**Crystals that contain niobium, elastic constant C33, maximum zone-centre phonon frequency without LO shift, elastic constant C13 and formation energy**

Data: elastic constant C33, maximum zone-centre phonon frequency without LO shift, elastic constant C13 and formation energy of 12 crystals that contain niobium, each value calculated in SevenNet with SevenNet-0.

\begin{tabular}{lrrrrr}
\hline
crystal & structure & C33 (GPa) & max. phonon at Γ, no LO shift (cm⁻¹) & C13 (GPa) & formation energy (eV/atom) \\
\hline
NbNi & WC type & 211.9 & 231.7 & 121 & 0.074 \\
Nb2CrFe & P4/mmm & 334.4 & 254.3 & 161 & -0.104 \\
NbGa10Mo & R-3 & 155.3 & 196.2 & 103 & -0.161 \\
Na2TaNbSe6 & R3 & 50.2 & 266.5 & 29 & -0.729 \\
TaNb2P3 & P-3m1 & 193.2 & 321.8 & 170 & -0.859 \\
ZrNbV2N4 & P4/mmm & 683.5 & 563.6 & 212 & -1.083 \\
HfTa2Nb2N5 & I4mm & 480.5 & 675.0 & 227 & -1.210 \\
Hf2NbCN2 & P-3m1 & 390.7 & 552.3 & 254 & -1.284 \\
TiNbO4 & I4\_1/a & 248.4 & 590.4 & 113 & -2.691 \\
EuNb2O6 & P4/mmm & 335.5 & 722.6 & 108 & -2.783 \\
Zr2NbSiO8 & I-4 & 263.4 & 771.4 & 119 & -2.939 \\
Zr2NbO6 & P-3m1 & 292.4 & 467.3 & 176 & -2.970 \\
\hline
\end{tabular}

Crystals with a higher formation energy mostly have a lower maximum zone-centre phonon frequency without LO shift. Compare HfTa2Nb2N5 with Zr2NbO6: the formation energy is -1.210 eV/atom and -2.970 eV/atom, so HfTa2Nb2N5 has the higher formation energy. The maximum zone-centre phonon frequency without LO shift of HfTa2Nb2N5 (675.0 cm⁻¹) is nevertheless higher than that of Zr2NbO6 (467.3 cm⁻¹). Highest value of maximum zone-centre phonon frequency without LO shift: Zr2NbSiO8, 771.4 cm⁻¹. Lowest value: NbGa10Mo, 196.2 cm⁻¹. For Zr2NbSiO8, the formation energy is -2.939 eV/atom and the maximum zone-centre phonon frequency without LO shift is 771.4 cm⁻¹. For Zr2NbO6, these are -2.970 eV/atom and 467.3 cm⁻¹. The formation energy is nearly the same, the maximum zone-centre phonon frequency without LO shift clearly is not.